Elastic constant C12 and longitudinal speed of sound of crystals of four elements: calculated values

The following table covers 11 crystals of four elements. The elastic constant C12 and longitudinal speed of sound given there were calculated in the unnamed code with PBEsol.

```json
[
  {"crystal": "TaNb2VC4", "structure": "I-4m2", "C12 (GPa)": 132, "longitudinal speed of sound (km/s)": 8.152},
  {"crystal": "K3NaS2O8", "structure": "P-3m1", "C12 (GPa)": 25, "longitudinal speed of sound (km/s)": 4.776},
  {"crystal": "Sn2PbSe2S", "structure": "P3m1", "C12 (GPa)": 29, "longitudinal speed of sound (km/s)": 3.840},
  {"crystal": "AlGa3InAs5", "structure": "R3m", "C12 (GPa)": 41, "longitudinal speed of sound (km/s)": 4.773},
  {"crystal": "Hf2VCN2", "structure": "P3m1", "C12 (GPa)": 131, "longitudinal speed of sound (km/s)": 6.608},
  {"crystal": "Ba2ZrTiO6", "structure": "P4/mmm", "C12 (GPa)": 93, "longitudinal speed of sound (km/s)": 7.051},
  {"crystal": "Li2TaNbO6", "structure": "R3", "C12 (GPa)": 57, "longitudinal speed of sound (km/s)": 6.070},
  {"crystal": "La2AlGaNi8", "structure": "P-6m2", "C12 (GPa)": 104, "longitudinal speed of sound (km/s)": 5.243},
  {"crystal": "Al2Ga4Sb3As3", "structure": "P3m1", "C12 (GPa)": 39, "longitudinal speed of sound (km/s)": 4.591},
  {"crystal": "MgGaInTe4", "structure": "I-4", "C12 (GPa)": 22, "longitudinal speed of sound (km/s)": 3.028},
  {"crystal": "Mg2TiSiO6", "structure": "R3", "C12 (GPa)": 152, "longitudinal speed of sound (km/s)": 9.085}
]
```

The elastic constant C12 ranges from 22 GPa for MgGaInTe4 to 152 GPa for Mg2TiSiO6. Crystals with a higher elastic constant C12 tend, on the whole, to have a higher longitudinal speed of sound as well. An exception can be seen in Al2Ga4Sb3As3, whose elastic constant C12 (39 GPa) is higher than that of K3NaS2O8 (25 GPa), while its longitudinal speed of sound (4.591 km/s) is lower than that of K3NaS2O8 (4.776 km/s).